The table below lists the outward shift of the neighbours, maximum shift of a host atom and defect formation energy of 8 point defects in crystals that contain arsenic, calculated with PET-OMat-S+D3(BJ) in UPET 0.3.1.

| crystal | crystal structure | defect | mean outward shift of neighbours (Å) | max. shift of a host atom (Å) | defect formation energy (eV) |
|---|---|---|---|---|---|
| Ga5SbAsP3 | R3m | P vacancy (site 3 of 3), cell of 29 atoms | −0.3 | 0.6 | 3.078 |
| Al2GaAs3 | P3m1 | As vacancy (next to 3 Al and 1 Ga), +1% biaxial strain in the (0001) plane, cell of 53 atoms | −0.2 | 0.6 | 3.662 |
| GeAsSe | – | Ge vacancy (site 2 of 2), sheet, cell of 23 atoms | −0.6 | 2.1 | 2.104 |
| AlGa2As3 | P3m1 | Al-on-Ga antisite (site 2 of 2), cell of 24 atoms | 0.0 | 0.0 | −0.236 |
| GaAlAs2 | P3m1 | Ga vacancy (site 1 of 3), cell of 35 atoms | −0.2 | 0.3 | 3.230 |
| Al3Ga2As2P3 | Cm | P-on-Ga antisite (next to 3 As and 1 P), cell of 30 atoms | 0.0 | 0.0 | 2.413 |
| Ga3In3As5P | P3m1 | Ga-on-In antisite (site 1 of 3), cell of 36 atoms | −0.1 | 0.1 | −0.368 |
| Al3In2As5 | R3m | Al vacancy (site 1 of 3), cell of 29 atoms | −0.6 | 2.0 | 2.611 |

For most pairs of crystals, the one with the larger maximum shift of a host atom has the smaller outward shift of the neighbours.

The defect energies are for neutral defects, with atoms exchanged against the pure elements.